**Distance to the site's neighbours, substitution energy and maximum gap near the Fermi level across point defects in crystals that contain zinc**

The table lists distance to the site's neighbours, substitution energy and maximum gap near the Fermi level for 9 point defects in crystals that contain zinc, all computed with r2SCAN in VASP.

| crystal | crystal structure | defect | mean distance to neighbours (Å) | substitution energy (eV) | max. gap near the Fermi level (eV) |
|---|---|---|---|---|---|
| Mg5ZnO6 | C2/m | F-doped, cell of 24 atoms | 2.2276 | 2.1 | 3.4 |
| Ba2ZnWO6 | Fm-3m | Mo-doped, cell of 40 atoms | 1.9288 | 1.0 | 2.9 |
| ZnMoO4 | P2/c | Hg-doped, cell of 24 atoms | 2.2932 | 3.2 | 2.2 |
| MgZn2O3 | P3m1 | H-doped, cell of 24 atoms | 2.0897 | 6.1 | 2.0 |
| ZnBeSi2As4 | I-4 | In-doped, cell of 32 atoms | 2.5810 | 1.4 | 1.4 |
| ZnO | wurtzite | Ta-doped, cell of 36 atoms | 1.8877 | 1.7 | 1.1 |
| Zn3CdO4 | Pm | Mg-doped, cell of 32 atoms | 1.9841 | -2.5 | 0.9 |
| SrZn2P2 | P-3m1 | Au-doped, cell of 30 atoms | 2.5762 | 1.1 | 0.9 |
| Cu2ZnSnS4 | I-42m | Cd-doped, cell of 32 atoms | 2.5187 | 0.5 | 0.3 |

I see no consistent link between the maximum gap near the Fermi level and the distance to the site's neighbours in these data. The largest distance to the site's neighbours belongs to In-doped ZnBeSi2As4 (2.5810 Å) and the smallest to Ta-doped ZnO (1.8877 Å).

All defects are in the neutral state, with energies referenced to the pure elements as the source and sink of atoms.